Crystals that contain hafnium, calculated mean nearest-neighbour distance, density and formation energy

Values of mean nearest-neighbour distance, density and formation energy for 10 crystals that contain hafnium are given below. They were calculated with UPET 0.3.1 at the PET-OMat-S+D3(BJ) level. Mean atomic masses are given from the formula and are not calculation results.

| crystal | structure | mean atomic mass (u) | mean nearest-neighbour distance (Å) | density (g/cm³) | formation energy (eV/atom) |
|---|---|---|---|---|---|
| HfSe2 | CdI2 type | 112 | 2.6683 | 7.7 | -1.3410 |
| HfSn2Se5S | Cm | 94 | 2.6607 | 6.2 | -0.6873 |
| Hf2Sn3Se5S5 | P3m1 | 85 | 2.6237 | 5.9 | -0.8902 |
| HfSnS4 | Imma | 71 | 2.5495 | 5.2 | -1.0657 |
| ZrHfSn2S8 | Pm | 64 | 2.5460 | 4.7 | -1.0899 |
| ZrHfVS6 | P3m1 | 57 | 2.4879 | 4.7 | -1.3807 |
| ZrHf2PtS8 | P-1 | 75 | 2.4736 | 6.0 | -1.3182 |
| HfNCl | Pmmn | 76 | 2.2774 | 6.6 | -2.0708 |
| Hf5GeN8 | Pm | 77 | 1.9994 | 8.4 | -1.3755 |
| HfSi4GeN8 | Pm | 34 | 1.7635 | 4.8 | -1.0419 |

The mean atomic mass is 76 u for HfNCl and 77 u for Hf5GeN8, almost equal. The density, however, is 6.6 g/cm³ and 8.4 g/cm³. In most cases, the crystal with the higher mean atomic mass also has the higher density. The tendency does not hold for HfSn2Se5S and Hf5GeN8. Here HfSn2Se5S has the higher mean atomic mass, 94 u against 77 u, but a lower density, 6.2 g/cm³ against 8.4 g/cm³. The volume per atom of HfSn2Se5S is 25.0 Å³, against 15.2 Å³ for Hf5GeN8. This explains why HfSn2Se5S is less dense despite its heavier atoms. Density is mean atomic mass over volume per atom. The 6 crystals that contain sulfur have a mean density of 5.5 g/cm³. The others have a mean of 6.9 g/cm³.

Calculations of this kind do not show whether all of these crystals can be made. Some exist only on paper.